## Volume per atom and minimum optical phonon frequency of crystals of four elements

For 19 crystals of four elements I computed the volume per atom and minimum optical phonon frequency with PET-MAD-S 1.6 in UPET, and the results are collected in the table below. The mean atomic mass is included for reference and follows from the formula, not from any calculation.

<table>
<tr><th>crystal</th><th>structure</th><th>mean atomic mass (u)</th><th>volume per atom (Å³)</th><th>min. optical phonon at Γ (cm⁻¹)</th></tr>
<tr><td>InAuPtSn</td><td>P3m1</td><td>156.40</td><td>21.476</td><td>68</td></tr>
<tr><td>TaNbBiAs</td><td>Cm</td><td>139.44</td><td>20.033</td><td>79</td></tr>
<tr><td>ZnPdRuPb</td><td>P4mm</td><td>120.02</td><td>16.307</td><td>80</td></tr>
<tr><td>In3Au3P2N2</td><td>P4mm</td><td>102.53</td><td>19.321</td><td>−78</td></tr>
<tr><td>GaInSbP</td><td>Pmm2</td><td>84.32</td><td>27.124</td><td>65</td></tr>
<tr><td>ZnAu2SiS4</td><td>I-42m</td><td>76.96</td><td>20.331</td><td>−70</td></tr>
<tr><td>La2AsClF2</td><td>P4mm</td><td>71.03</td><td>20.379</td><td>64</td></tr>
<tr><td>Cs2TiWCl6</td><td>P-3m1</td><td>71.02</td><td>26.637</td><td>−270</td></tr>
<tr><td>CsHfTlF6</td><td>P3m1</td><td>69.97</td><td>18.382</td><td>36</td></tr>
<tr><td>Rb2CuBiCl6</td><td>P4/mmm</td><td>65.62</td><td>29.255</td><td>−93</td></tr>
<tr><td>LiLaW2S8</td><td>I-4</td><td>64.17</td><td>23.817</td><td>−98</td></tr>
<tr><td>Ti3TaSi3Ge</td><td>Pmm2</td><td>60.18</td><td>15.120</td><td>−51</td></tr>
<tr><td>HfNb2V2N5</td><td>R3m</td><td>53.62</td><td>10.181</td><td>87</td></tr>
<tr><td>ZnAlAsS</td><td>R3m</td><td>49.84</td><td>21.359</td><td>73</td></tr>
<tr><td>MgCu2SeS2</td><td>I-4m2</td><td>49.08</td><td>19.955</td><td>84</td></tr>
<tr><td>Mg6TeSe3S2</td><td>Pm</td><td>47.87</td><td>26.172</td><td>47</td></tr>
<tr><td>ScZn2CuS4</td><td>I-42m</td><td>45.94</td><td>20.232</td><td>84</td></tr>
<tr><td>Ti2NbVN4</td><td>Cmmm</td><td>36.95</td><td>9.589</td><td>−204</td></tr>
<tr><td>KLi2InF6</td><td>Fm-3m</td><td>28.18</td><td>18.035</td><td>−267</td></tr>
</table>

- The minimum optical phonon frequency is highest for HfNb2V2N5, at 87 cm⁻¹, and lowest for Cs2TiWCl6, at −270 cm⁻¹.
- Comparing the minimum optical phonon frequency with the volume per atom row by row, no consistent pattern shows up.
- The mean minimum optical phonon frequency is −175 cm⁻¹ over the 3 crystals that contain titanium and 10 cm⁻¹ over the others.

The phonon frequencies are given with a sign convention in which imaginary values appear as negative numbers. If you see one, the structure is not stable in the form shown.